# Gap between filled and empty levels, change in volume per atom, substitution energy and distance to the site's neighbours across tellurium-doped crystals that contain selenium

Here are 12 tellurium-doped crystals that contain selenium with their gap between filled and empty levels, change in volume per atom, substitution energy and distance to the site's neighbours. These values come from PBEsol calculations run in the unnamed plane-wave code.

| crystal | crystal structure | defect | gap between filled and empty levels (eV) | change in volume (%) | substitution energy (eV) | mean distance to neighbours (Å) |
|---|---|---|---|---|---|---|
| ScZrAgSe4 | Imma | Te-doped, cell of 56 atoms | 0.10 | 0.628 | 0.814 | 2.818 |
| InCuSe2 | I-42d | Te-doped, cell of 32 atoms | 0.00 | 0.785 | 2.446 | 2.852 |
| TaCu3Se4 | P-43m | Te-doped, cell of 32 atoms | 1.46 | 0.953 | 0.539 | 2.587 |
| Ag2HgSiSe2S2 | C2 | Te-doped, cell of 32 atoms | 0.18 | 1.025 | 0.428 | 2.519 |
| MgSe | rock salt | Te-doped, cell of 54 atoms | 1.63 | 1.031 | 1.133 | 2.839 |
| Ag2HgSnSe2S2 | C2 | Te-doped, cell of 32 atoms | 0.00 | 1.087 | 0.292 | 2.756 |
| Cd4Hg2SeS5 | Cm | Te-doped, cell of 36 atoms | 0.25 | 1.804 | 0.605 | 2.758 |
| CdHg2Se2S | Cmc2_1 | Te-doped, cell of 36 atoms | 0.00 | 1.853 | 0.464 | 2.767 |
| ThSeO | P4/nmm | Te-doped, cell of 24 atoms | 0.49 | 1.857 | 1.191 | 3.288 |
| GaCuSe2 | I-42d | Te-doped, cell of 32 atoms | 0.00 | 1.884 | 2.850 | 2.826 |
| Bi2SeO2 | I4/mmm | Te-doped, cell of 25 atoms | 0.30 | 1.913 | 0.507 | 3.559 |
| In3AgP2Se2 | P-4m2 | Te-doped, cell of 32 atoms | 0.00 | 2.878 | 0.641 | 2.859 |

For these crystals, knowing the change in volume per atom doesn't tell you much about the gap between filled and empty levels. With a change in volume per atom of 1.025 % for Te-doped Ag2HgSiSe2S2 and 1.031 % for Te-doped MgSe, the two are close in that respect, yet the gap between filled and empty levels is quite different (0.18 eV versus 1.63 eV).

All defects here are neutral. Their energies refer to atoms exchanged with the pure elements.